### Films that contain oxygen compared by minimum direct gap, electron affinity and ionisation energy

For 10 films that contain oxygen, the minimum direct gap, electron affinity and ionisation energy were calculated in GPAW 26.7.0 at the PBE level and are listed below. Prior to the calculations, each structure was relaxed with LDA.

\begin{tabular}{lrrrrr}
\hline
crystal & crystal structure & film & minimum direct gap (eV) & electron affinity (eV) & ionisation energy (eV) \\
\hline
GeO2(0001) & P3\_121 & 5.6 Å & 2.3 & 5.705 & 7.982 \\
CO2(100) & P4\_12\_12 & 4.0 Å & 4.6 & 2.811 & 7.418 \\
MgO(001) & rock salt & 6.2 Å & 3.6 & 1.567 & 5.161 \\
Ta2O5(010) & Cmmm & 6.5 Å & 3.0 & 3.556 & 5.556 \\
Si2N2O(010) & Cmc2\_1 & 5.5 Å & 3.0 & 3.136 & 6.069 \\
SiO2(110) & C222\_1 & 4.3 Å & 5.6 & 2.716 & 8.334 \\
ZrTiO4(100) & I-4m2 & 7.7 Å & 3.3 & 3.623 & 6.711 \\
InCuO2(11-20) & P6\_3/mmc & 4.9 Å & 0.3 & 4.088 & 4.362 \\
AlGaO3(11-20) & R3c & 4.9 Å & 2.1 & 4.657 & 6.786 \\
GaInO3(10-10) & P6\_3/mmc & 11.4 Å & 1.4 & 4.654 & 5.895 \\
\hline
\end{tabular}

At the top of the electron affinity range sits GeO2(0001) with 5.705 eV. At the bottom is MgO(001) with 1.567 eV. As a general tendency, a larger electron affinity goes with a smaller minimum direct gap in this table. One exception: GeO2(0001) has the larger electron affinity (5.705 eV against 4.088 eV for InCuO2(11-20)), yet its minimum direct gap (2.3 eV) is larger than that of InCuO2(11-20) (0.3 eV).